Calculated estimated Vickers hardness and maximum zone-centre phonon frequency without LO shift of crystals that contain phosphorus

We have now completed SevenNet-0 calculations in SevenNet for 8 crystals that contain phosphorus, and the table below gives the resulting estimated Vickers hardness and maximum zone-centre phonon frequency without LO shift for each of them.

| crystal | structure | estimated Vickers hardness (GPa) | max. phonon at Γ, no LO shift (cm⁻¹) |
|---|---|---|---|
| Al4As3P | Amm2 | 5.55 | 372.1 |
| Ga2In2SbP3 | Cm | 2.95 | 315.7 |
| Ga5As4P | Imm2 | 4.24 | 326.6 |
| Al4SbAsP2 | P-42m | 4.71 | 374.4 |
| AlGaSbP | Pmm2 | 3.27 | 369.8 |
| Al2Ga3InP6 | P3m1 | 4.34 | 397.9 |
| B2PN | R3m | 11.75 | 935.6 |
| AlGa4P5 | Cm | 4.27 | 377.8 |

On the whole, crystals with a higher estimated Vickers hardness also tend to have a higher maximum zone-centre phonon frequency without LO shift, although the trend is not without exceptions. Against this trend, Al4As3P combines a higher estimated Vickers hardness than Al2Ga3InP6 (5.55 GPa versus 4.34 GPa) with a maximum zone-centre phonon frequency without LO shift that is lower (372.1 cm⁻¹ versus 397.9 cm⁻¹).